# Calculated lattice parameter a and formation energy of crystals of the CsCl type

The lattice parameter a and formation energy shown here for 12 crystals of the CsCl type come from SevenNet-l3i5 calculations run in SevenNet.

```
crystal,a (Å),formation energy (eV/atom)
RuRe,3.064,0.223
ZrHf,3.565,0.087
ZnCu,2.960,-0.091
FePt,3.064,-0.172
NbRu,3.187,-0.179
LiAg,3.187,-0.221
TiAl,3.185,-0.328
TiCo,2.978,-0.437
ScAl,3.380,-0.468
FeSi,2.777,-0.491
HfRu,3.246,-0.809
KI,4.340,-1.539
```

The lattice parameter a ranges from 2.777 Å for FeSi up to 4.340 Å for KI. Sorting by formation energy doesn't bring the lattice parameter a into any clear order here.